### Calculated minimum direct gaps: crystals that contain aluminium

The table below lists the minimum direct gaps of 10 crystals that contain aluminium, calculated with HSEsol in VASP. The structures used here come from an earlier relaxation with HSE06, not with the method of the present calculations. Keep in mind that the mean atomic mass is given by the formula. It is not an output of the calculations.

```
crystal	minimum direct gap (eV)	mean atomic mass (u)
CaAl2O4 (P2_1/m)	6.771	23
AlN (wurtzite)	5.575	20
Sr2TaAlO6 (Fm-3m)	5.112	48
AlBiO3 (Cm)	3.753	57
ZnAlNO (Pca2_1)	3.561	31
InAlN2 (Pna2_1)	2.770	42
Sr2VAlO6 (Fm-3m)	2.677	35
AlAgTe2 (I-42d)	1.975	98
Al2CuAuSe4 (I-4)	1.672	79
Al2CuAgTe4 (I-42m)	1.399	92
```

The minimum direct gap ranges from 1.399 eV for Al2CuAgTe4 to 6.771 eV for CaAl2O4. On the whole, the mean atomic mass falls as the minimum direct gap rises: where the minimum direct gap is larger, the mean atomic mass is mostly lower. Not every pair fits. Take AlBiO3 (minimum direct gap 3.753 eV, mean atomic mass 57 u) and Sr2VAlO6 (minimum direct gap 2.677 eV, mean atomic mass 35 u): AlBiO3 has the larger minimum direct gap, yet its mean atomic mass is higher. Comparing Sr2TaAlO6 with ZnAlNO gives another case of this kind. Of the two, Sr2TaAlO6 has the larger minimum direct gap (5.112 eV, compared with 3.561 eV), yet its mean atomic mass (48 u) is higher than that of ZnAlNO (31 u). Averaged over the 5 crystals that contain oxygen, the minimum direct gap comes to 4.375 eV. The other crystals average 2.678 eV.